# Distance to the site's neighbours and change in volume per atom for a set of point defects in crystals that contain fluorine

Below are 6 point defects in crystals that contain fluorine with their distance to the site's neighbours and change in volume per atom. The values come from calculations with AM05, run in SIESTA 5.4.2.

| crystal | crystal structure | defect | mean distance to neighbours (Å) | change in volume (%) |
|---|---|---|---|---|
| MgF2 | rutile | Sb-doped, +1.5% biaxial strain in the (001) plane, cell of 24 atoms | 2.3401 | 5.462 |
| Mg4H7F | Amm2 | Ag-doped, cell of 24 atoms | 1.9414 | 2.938 |
| CuSnPF | P4/mmm | 25% Ag | 2.4017 | 1.698 |
| Sr3CdF8 | Pm-3m | Hg-doped, cell of 48 atoms | 2.4517 | 0.457 |
| CsCdF3 | R-3m | Ca-doped, +3% biaxial strain in the (111) plane, cell of 40 atoms | 2.9774 | −1.534 |
| LuSF | R-3m | 12.5% Zr | 2.6034 | −1.688 |

The change in volume per atom ranges from −1.688 % for LuSF with 12.5% Zr to 5.462 % for Sb-doped MgF2. Crystals with a larger change in volume per atom mostly have a smaller distance to the site's neighbours. The tendency does not hold for Sb-doped MgF2 and Ag-doped Mg4H7F. The change in volume per atom of Sb-doped MgF2 is larger (5.462 %, against 2.938 % for Ag-doped Mg4H7F). Its distance to the site's neighbours is larger (2.3401 Å, against 1.9414 Å).